## Calculated Fermi velocity and density of states near the Fermi level for crystals of space group Pmm2

This table gives 8 crystals of space group Pmm2 with their Fermi velocity and density of states near the Fermi level, calculated in VASP with PW91. The input structures are PBEsol relaxed structures.

| crystal | mean Fermi velocity (×10⁵ m/s) | DOS within 0.2 eV of the Fermi level (states/eV per atom) |
|---|---|---|
| GaTlSeO | 8.89 | 0.194 |
| Ni2SiGe | 5.88 | 0.310 |
| RbGaSeO | 3.94 | 0.208 |
| KGaSeO | 3.88 | 0.199 |
| CsGaSeO | 3.36 | 0.204 |
| ZrVSiGe | 3.06 | 0.853 |
| LiZr2Hf | 2.46 | 1.230 |
| ScTiCu2 | 1.99 | 0.905 |

The density of states near the Fermi level of LiZr2Hf, 1.230 states/eV per atom, is the highest in the table. That of GaTlSeO, 0.194 states/eV per atom, is the lowest. A higher Fermi velocity generally goes with a lower density of states near the Fermi level here, though not in every case.

Ni2SiGe and KGaSeO go against this: Ni2SiGe has the higher Fermi velocity (5.88 ×10⁵ m/s against 3.88 ×10⁵ m/s) but the higher density of states near the Fermi level (0.310 states/eV per atom against 0.199 states/eV per atom). Series with one element going down its group: KGaSeO 0.199 states/eV per atom, RbGaSeO 0.208 states/eV per atom, CsGaSeO 0.204 states/eV per atom. Density of states near the Fermi level goes up and down.